### Density of states near the Fermi level and mean nearest-neighbour distance of crystals of space group Immm

For this part of the report, 15 crystals of space group Immm were calculated with PBEsol in the unnamed code, and their density of states near the Fermi level and mean nearest-neighbour distance are given in the table. The mean atomic mass followed from the formula and was therefore not one of the calculated results.

```
crystal,mean atomic mass (u),DOS within 0.2 eV of the Fermi level (states/eV per atom),mean nearest-neighbour distance (Å)
La5As4P,102.5,0.12,3.030
Au4Pt,196.6,0.36,2.832
NbPt2,161.0,0.53,2.784
PtRh2,133.6,1.58,2.692
In3Ni,100.8,0.45,2.688
Rh2Ir,132.7,1.09,2.662
Y2Ni2Ge,73.6,0.74,2.618
Sc2AlSi2,34.6,0.50,2.563
LiGe,39.8,0.18,2.454
Ni2RuSi6,43.0,0.24,2.344
CoNi2Si6,38.3,0.15,2.302
SrY2CoO5,44.9,0.18,2.168
Ca2CuO3,31.9,0.12,2.034
Li2CuO2,21.9,0.09,1.937
Li2MnO2,20.2,0.25,1.931
```

The largest mean nearest-neighbour distance in the table was found for La5As4P, at 3.030 Å, while the smallest mean nearest-neighbour distance was that of Li2MnO2, at 1.931 Å. When the crystals were compared, those with a larger mean nearest-neighbour distance mostly also had a higher mean atomic mass. Sc2AlSi2 and SrY2CoO5 went against this. With 2.563 Å, Sc2AlSi2 had a larger mean nearest-neighbour distance than SrY2CoO5, which had 2.168 Å. Even so, the mean atomic mass of Sc2AlSi2, 34.6 u, was lower than that of SrY2CoO5, 44.9 u.